For 13 point defects in crystals that contain magnesium, the maximum gap near the Fermi level and substitution energy were calculated at the LDA level in Quantum ESPRESSO 7.5. The results are tabulated below.

<table>
<tr><th>crystal</th><th>crystal structure</th><th>defect</th><th>max. gap near the Fermi level (eV)</th><th>substitution energy (eV)</th></tr>
<tr><td>MgZn5O6</td><td>R3</td><td>Al-doped, cell of 48 atoms</td><td>1.21</td><td>-3.0</td></tr>
<tr><td>MgZn2CdO4</td><td>Pmm2</td><td>Ga-doped, −3% biaxial strain in the (100) plane, cell of 32 atoms</td><td>0.90</td><td>-1.9</td></tr>
<tr><td>MgZnCd4Se6</td><td>Pm</td><td>Cl-doped, cell of 24 atoms</td><td>0.66</td><td>0.3</td></tr>
<tr><td>Mg4Se3S</td><td>R3m</td><td>Cl-doped, cell of 32 atoms</td><td>2.29</td><td>0.8</td></tr>
<tr><td>Mg3SeS2</td><td>C2/m</td><td>Br-doped, +2% biaxial strain in the (11-20) plane, cell of 24 atoms</td><td>1.71</td><td>1.5</td></tr>
<tr><td>Mg2AlGa3O8</td><td>Imm2</td><td>Ge-doped, cell of 28 atoms</td><td>2.60</td><td>2.5</td></tr>
<tr><td>MgO</td><td>P4_2/mnm</td><td>Ga-doped, cell of 32 atoms</td><td>3.19</td><td>3.0</td></tr>
<tr><td>Mg2ZnO3</td><td>P-3m1</td><td>Li-doped, +1.2% biaxial strain in the (0001) plane, cell of 24 atoms</td><td>3.45</td><td>3.2</td></tr>
<tr><td>Mg2SiGeN4</td><td>Pc</td><td>S-doped, cell of 32 atoms</td><td>2.63</td><td>3.4</td></tr>
<tr><td>CaMg3O8</td><td>R-3</td><td>Na-doped, cell of 48 atoms</td><td>3.32</td><td>3.7</td></tr>
<tr><td>MgZnO2</td><td>P-4m2</td><td>Ag-doped, cell of 32 atoms</td><td>1.48</td><td>4.1</td></tr>
<tr><td>MgGa2O4</td><td>spinel</td><td>In-doped, cell of 28 atoms</td><td>2.72</td><td>4.5</td></tr>
<tr><td>MgSiO3</td><td>C2/m</td><td>Cl-doped, cell of 30 atoms</td><td>3.83</td><td>6.3</td></tr>
</table>

In most cases, the crystals with the larger maximum gap near the Fermi level also showed the higher substitution energy. Ga-doped MgO and Ag-doped MgZnO2 went against this trend. Ga-doped MgO had the larger maximum gap near the Fermi level of the two (3.19 eV against 1.48 eV), yet its substitution energy was lower: 3.0 eV against 4.1 eV.

Comparing Li-doped Mg2ZnO3 with In-doped MgGa2O4 gave one more exception. For Li-doped Mg2ZnO3, the maximum gap near the Fermi level was larger (3.45 eV as opposed to 2.72 eV), whereas the substitution energy was lower (3.2 eV as opposed to 4.5 eV). Cl-doped MgSiO3 came out with the highest substitution energy, 6.3 eV. At the other end, Al-doped MgZn5O6 gave -3.0 eV. The mean substitution energy was 0.5 eV among the 5 crystals that contain zinc and 3.2 eV among the rest. Each defect was neutral, and the pure elements served as the reservoir for exchanged atoms in the energies.